## Defect formation energy, maximum shift of a host atom and density of states near the Fermi level in hydrogen interstitials

The table lists the defect formation energy, maximum shift of a host atom and density of states near the Fermi level of 16 hydrogen interstitials, calculated with r2SCAN in VASP.

\begin{tabular}{lrrrrr}
\hline
crystal & crystal structure & defect & defect formation energy (eV) & max. shift of a host atom (Å) & DOS within 0.4 eV of the Fermi level (states/eV per atom) \\
\hline
Ti & hcp & H interstitial, cell of 37 atoms & -0.5 & 0.039 & 1.059 \\
Ru & fcc & H interstitial, cell of 28 atoms & 0.2 & 0.038 & 0.952 \\
Ti3Au & Pm-3n & H interstitial, cell of 33 atoms & -0.7 & 0.059 & 0.932 \\
TiWMoC2 & R3m & H interstitial, cell of 36 atoms & -0.4 & 0.086 & 0.541 \\
CaN2 & I4/mmm & H interstitial, cell of 25 atoms & 0.8 & 0.158 & 0.437 \\
TiSi & Pnma & H interstitial, cell of 33 atoms & 0.2 & 0.074 & 0.372 \\
Zr2Hf3N5 & R-3m & H interstitial, cell of 31 atoms & 1.2 & 0.165 & 0.288 \\
Zr2HfCN2 & P3m1 & H interstitial, cell of 25 atoms & 1.5 & 0.102 & 0.279 \\
ZrHf4N5 & C2/m & H interstitial, cell of 31 atoms & 1.3 & 0.117 & 0.277 \\
TiTa3Si8 & C222 & H interstitial, cell of 25 atoms & 1.1 & 0.168 & 0.273 \\
ZrTaC2 & R-3m & H interstitial, cell of 29 atoms & 1.4 & 0.085 & 0.258 \\
Hf4CN3 & Pm-3m & H interstitial, cell of 33 atoms & 1.7 & 0.144 & 0.251 \\
ZrAl3 & I4/mmm & H interstitial, cell of 33 atoms & 0.4 & 0.070 & 0.245 \\
MgZn2 & cubic Laves & H interstitial, cell of 25 atoms & 0.8 & 0.092 & 0.238 \\
LuH2 & fluorite & H interstitial, cell of 25 atoms & -0.2 & 0.053 & 0.165 \\
MgCu4Sn & F-43m & H interstitial, cell of 25 atoms & 0.5 & 0.141 & 0.141 \\
\hline
\end{tabular}

For most crystals, the larger the maximum shift of a host atom, the higher the defect formation energy. The H interstitial in MgCu4Sn and the H interstitial in ZrTaC2 go against this. The H interstitial in MgCu4Sn has the larger maximum shift of a host atom (0.141 Å against 0.085 Å), yet its defect formation energy, 0.5 eV, is lower than that of the H interstitial in ZrTaC2, 1.4 eV.

The defects are neutral, and their energies are for atoms exchanged with the pure elements.